### Crystals of space group P4mm that contain oxygen: band gap and effective hole mass

The band gap and effective hole mass given here for 7 crystals of space group P4mm that contain oxygen come from r2SCAN calculations in VASP. Before these calculations, each structure was relaxed with rev-vdW-DF2.

```
crystal	band gap (eV)	hole mass (mₑ)
AlSbO3	1.433	0.45
PbTiO3	2.083	0.50
ScSbO3	0.842	0.57
Ti2GePbO6	1.758	0.60
FeSbO3	1.114	0.64
CaCdSnO3	0.351	1.20
MgSn5O6	0.760	1.21
```

- A larger effective hole mass tends to go with a smaller band gap.
- Against this, PbTiO3 has a larger effective hole mass than AlSbO3 (0.50 mₑ against 0.45 mₑ) but a larger band gap (2.083 eV against 1.433 eV).
- The band gap ranges from 0.351 eV for CaCdSnO3 to 2.083 eV for PbTiO3.